Single layers, with computed ionisation energy, band gap and electron affinity

The following values of ionisation energy, band gap and electron affinity were computed for 11 single layers. All calculations were performed with HSE06 in VASP. Before the values were computed, the structures were relaxed with r2SCAN.

<table>
<tr><th>crystal</th><th>ionisation energy (eV)</th><th>band gap (eV)</th><th>electron affinity (eV)</th></tr>
<tr><td>Mg2ZnCl6</td><td>8.923</td><td>6.46</td><td>2.5</td></tr>
<tr><td>CoCl2</td><td>8.103</td><td>4.13</td><td>4.0</td></tr>
<tr><td>Zn3CdBr8</td><td>7.879</td><td>4.73</td><td>3.1</td></tr>
<tr><td>Zn3NiBr8</td><td>7.715</td><td>3.57</td><td>4.1</td></tr>
<tr><td>GaTeCl</td><td>7.170</td><td>3.26</td><td>3.9</td></tr>
<tr><td>TiBr3</td><td>6.783</td><td>2.49</td><td>4.3</td></tr>
<tr><td>GaS</td><td>6.768</td><td>3.29</td><td>3.5</td></tr>
<tr><td>GaSe</td><td>6.303</td><td>2.91</td><td>3.4</td></tr>
<tr><td>MgO</td><td>5.987</td><td>4.28</td><td>1.7</td></tr>
<tr><td>Tl2O</td><td>5.181</td><td>1.47</td><td>3.7</td></tr>
<tr><td>Pt3Te4S2</td><td>5.034</td><td>0.87</td><td>4.2</td></tr>
</table>

At one end of the range lies TiBr3, whose electron affinity of 4.3 eV is the largest in the table. At the other end lies MgO, with 1.7 eV. A tendency can be seen in the table: where the band gap is larger, the electron affinity is usually smaller. The trend does not hold for CoCl2 and GaSe: although CoCl2 has the larger band gap of the two (4.13 eV against 2.91 eV), its electron affinity of 4.0 eV is larger than the 3.4 eV of GaSe.